## Calculated band gap, electron affinity and ionisation energy of films that contain antimony

Listed below are the calculated band gap, electron affinity and ionisation energy of 7 films that contain antimony. All values come from PBEsol+D3(BJ) calculations carried out in SIESTA. The structures entering these calculations were taken from an earlier relaxation with r2SCAN.

<table>
<tr><th>crystal</th><th>crystal structure</th><th>film</th><th>band gap (eV)</th><th>electron affinity (eV)</th><th>ionisation energy (eV)</th></tr>
<tr><td>InCdSbS(11-20)</td><td>R3m</td><td>8.8 Å</td><td>1.3</td><td>3.76</td><td>5.061</td></tr>
<tr><td>In5Sb2P3(100)</td><td>Imm2</td><td>8.6 Å</td><td>1.1</td><td>3.71</td><td>4.851</td></tr>
<tr><td>In5Sb2AsP2(11-20)</td><td>R3m</td><td>8.7 Å</td><td>1.0</td><td>3.84</td><td>4.810</td></tr>
<tr><td>Al2InSb3(100)</td><td>Imm2</td><td>8.9 Å</td><td>0.9</td><td>3.85</td><td>4.698</td></tr>
<tr><td>AlIn2Sb3(100)</td><td>I-4m2</td><td>9.1 Å</td><td>0.8</td><td>3.76</td><td>4.566</td></tr>
<tr><td>Al2GaInSb2P2(010)</td><td>Cm</td><td>6.2 Å</td><td>0.6</td><td>4.32</td><td>4.943</td></tr>
<tr><td>Ga2InSb3(100)</td><td>I-4m2</td><td>8.9 Å</td><td>0.6</td><td>3.87</td><td>4.436</td></tr>
</table>

On the whole, a larger electron affinity goes together with a smaller band gap in this table. An exception is found in In5Sb2AsP2(11-20) and AlIn2Sb3(100): although the electron affinity of In5Sb2AsP2(11-20) is larger (3.84 eV against 3.76 eV), its band gap is larger than that of AlIn2Sb3(100) (1.0 eV against 0.8 eV).

The mean electron affinity is 3.98 eV for the 3 crystals that contain aluminium and 3.79 eV for the others. For Al2InSb3(100) and Ga2InSb3(100), the electron affinity is nearly equal (3.85 eV and 3.87 eV), while the band gap differs markedly (0.9 eV and 0.6 eV). The electron affinity ranges from 3.71 eV for In5Sb2P3(100) to 4.32 eV for Al2GaInSb2P2(010).